Computed effective electron mass, volume per atom and minimum direct gap in crystals that contain tungsten

The values in this table were calculated, not taken from elsewhere: effective electron mass, volume per atom and minimum direct gap for 7 crystals that contain tungsten, from LDA runs in VASP 6.6.1.

| crystal | structure | electron mass (mₑ) | volume per atom (Å³) | minimum direct gap (eV) |
|---|---|---|---|---|
| HfWO5 | Pmn2_1 | 0.6 | 13.8 | 0.75 |
| WMoTe2Se2 | P-6m2 | 0.4 | 21.7 | 0.90 |
| ZrWO5 | Pmn2_1 | 0.6 | 14.1 | 1.06 |
| WMoS4 | P-6m2 | 0.5 | 17.1 | 1.61 |
| MgWPb2O6 | Fm-3m | 0.9 | 12.2 | 2.62 |
| W2Pb3O9 | R-3c | 1.6 | 13.4 | 2.86 |
| MgCdW2O8 | P2 | 2.4 | 11.4 | 3.10 |

The volume per atom ranged from 11.4 Å³ for MgCdW2O8 up to 21.7 Å³ for WMoTe2Se2. The effective electron mass and the volume per atom tended to move in opposite directions: where the effective electron mass was larger, the volume per atom was mostly smaller. This did not hold for W2Pb3O9 compared with MgWPb2O6. With a larger effective electron mass of 1.6 mₑ against 0.9 mₑ, W2Pb3O9 still had a larger volume per atom, 13.4 Å³ against 12.2 Å³. LDA usually gives volumes slightly smaller than measured, and so densities slightly too high.